## Hydrogen interstitials: maximum shift of a host atom, density of states near the Fermi level and defect formation energy

Below are maximum shift of a host atom, density of states near the Fermi level and defect formation energy for 12 hydrogen interstitials. These are calculated values, obtained with PBE in VASP 6.6.1.

| crystal | crystal structure | defect | max. shift of a host atom (Å) | DOS within 0.4 eV of the Fermi level (states/eV per atom) | defect formation energy (eV) |
|---|---|---|---|---|---|
| Pd2Si | P-62m | H interstitial, cell of 28 atoms | 0.243 | 0.2 | 0.735 |
| Al3Pt2 | P-3m1 | H interstitial, cell of 31 atoms | 0.168 | 0.2 | 0.720 |
| Co2NiSi6 | P-3m1 | H interstitial, cell of 37 atoms | 0.138 | 0.2 | 0.986 |
| Al3Cu2 | P-3m1 | H interstitial, cell of 31 atoms | 0.084 | 0.3 | 0.815 |
| MgZn2 | cubic Laves | H interstitial, cell of 25 atoms | 0.098 | 0.3 | 0.775 |
| ZrN | rock salt | H interstitial, cell of 33 atoms | 0.135 | 0.3 | 1.435 |
| NiB | Cmcm | H interstitial, cell of 25 atoms | 0.078 | 0.3 | 1.491 |
| Zr2AlN | P6_3/mmc | H interstitial, cell of 33 atoms | 0.103 | 0.4 | -0.107 |
| ZrTi2N3 | P-3m1 | H interstitial, cell of 25 atoms | 0.104 | 0.4 | 1.831 |
| Ir3WO8 | Cmmm | H interstitial, cell of 25 atoms | 0.302 | 0.4 | 0.213 |
| HfTiN2 | P4/mmm | H interstitial, cell of 33 atoms | 0.176 | 0.4 | 1.838 |
| NbCrN | P4/nmm | H interstitial, cell of 25 atoms | 0.077 | 0.4 | 0.375 |

The H interstitial in Ir3WO8 has the largest maximum shift of a host atom in the table, at 0.302 Å. The H interstitial in NbCrN has the smallest, at 0.077 Å. In this table the density of states near the Fermi level and the maximum shift of a host atom show no clear relation.

The energies below are for neutral defects, with atoms exchanged with the pure elements.